# Crystals of three elements compared by bulk modulus, shear modulus, net spin moment per atom and Poisson's ratio

For 7 crystals of three elements we give the bulk modulus, shear modulus, net spin moment per atom and Poisson's ratio. All values were computed with PBEsol using the unnamed plane-wave code.

| crystal | structure | bulk modulus (GPa) | shear modulus (GPa) | net moment per atom (μB) | Poisson's ratio |
|---|---|---|---|---|---|
| MnCo5Pd2 | I4/mmm | 201.11 | 100 | 1.6 | 0.287 |
| Fe6Si2B | P-62m | 221.82 | 100 | 1.3 | 0.304 |
| CsCr2P2 | I4/mmm | 40.03 | 25 | 0.9 | 0.241 |
| Mn2Sb2O7 | Fd-3m | 193.72 | 87 | 0.5 | 0.304 |
| In2NiS4 | spinel | 68.07 | 26 | 0.2 | 0.330 |
| VSnO4 | P-42_1m | 216.42 | 101 | 0.2 | 0.299 |
| VSiO4 | I4_1md | 274.15 | 148 | 0.2 | 0.272 |

The Poisson's ratio does not follow the net spin moment per atom in any evident way in these data.